# Calculated electron affinity, ionisation energy and band gap of films that contain sulfur

This page gathers electron affinity, ionisation energy and band gap for 6 films that contain sulfur. None of these numbers are measured. They come from LDA calculations run in VASP. All structures used here were first relaxed with r2SCAN.

```
crystal,crystal structure,film,electron affinity (eV),ionisation energy (eV),band gap (eV)
Mg4Se3S(11-20),P-6m2,11.1 Å,3.51,5.55,2.0
HgGeS(11-20),P3m1,7.1 Å,4.41,5.52,1.1
ZnS(110),zinc blende,7.7 Å,3.92,6.26,2.3
Cd3SeS2(100),Imm2,8.4 Å,4.68,6.11,1.4
CdS(10-10),wurtzite,14.3 Å,4.95,6.16,1.2
Li2S(11-20),P6_3/mmc,3.9 Å,1.96,4.89,2.9
```

Li2S(11-20) comes out on top in band gap, at 2.9 eV, while HgGeS(11-20) sits at the bottom with 1.1 eV. If you compare pairs of crystals, the one with the larger band gap mostly has the smaller electron affinity. An example that breaks the pattern: ZnS(110) (band gap 2.3 eV, electron affinity 3.92 eV) and Mg4Se3S(11-20) (band gap 2.0 eV, electron affinity 3.51 eV). Although the band gap of ZnS(110) is larger, its electron affinity is larger.